### Computed density of states near the Fermi level and mean nearest-neighbour distance for films with (110) faces

We calculated the density of states near the Fermi level and mean nearest-neighbour distance of 18 films with (110) faces. The calculations used PBE and were run in VASP 6.6.1.

```
crystal       crystal structure                     film  DOS within 0.2 eV of the Fermi level (states/eV per atom)  mean nearest-neighbour distance (Å)
PdPtSi(110)        half-Heusler                    6.1 Å                                                      0.233                                2.429
LiAg(110)             CsCl type                   11.2 Å                                                      0.310                                2.708
Au(110)                     bcc                    9.3 Å                                                      0.325                                2.851
HfC(110)              rock salt                   11.5 Å                                                      0.358                                2.263
TaC(110)                      –  10 Å, Ta at the surface                                                      0.379                                2.173
NiIrSi2(110)             Pmc2_1                    8.7 Å                                                      0.431                                2.319
ZrHfN2(110)              P4/mmm                    4.6 Å                                                      0.509                                2.217
CoSi2(110)             fluorite                    3.8 Å                                                      0.641                                2.287
LiMnNi(110)                   –   8 Å, Li at the surface                                                      0.706                                2.466
TiCo(110)             CsCl type                   10.5 Å                                                      0.848                                2.504
CsRb(110)             CsCl type                   16.3 Å                                                      1.007                                5.066
NbC(110)            zinc blende                    3.4 Å                                                      1.019                                2.013
W2Mo5(110)                 C2/m                    4.3 Å                                                      1.163                                2.486
Co(110)                     fcc                    5.0 Å                                                      1.228                                2.398
RhRe(110)                P4/mmm                    9.5 Å                                                      1.258                                2.615
Ca(110)                     fcc                    9.6 Å                                                      1.379                                3.854
NiIr(110)                P4/mmm                   15.1 Å                                                      1.490                                2.572
Ni(110)                       –   9 Å, Ni at the surface                                                      1.901                                2.420
```

The largest mean nearest-neighbour distance belongs to CsRb(110), at 5.066 Å. The smallest belongs to NbC(110), at 2.013 Å. The data give no clear trend between the density of states near the Fermi level and the mean nearest-neighbour distance. CsRb(110) and NbC(110) are close in density of states near the Fermi level, at 1.007 states/eV per atom and 1.019 states/eV per atom. In mean nearest-neighbour distance they are far apart, at 5.066 Å and 2.013 Å.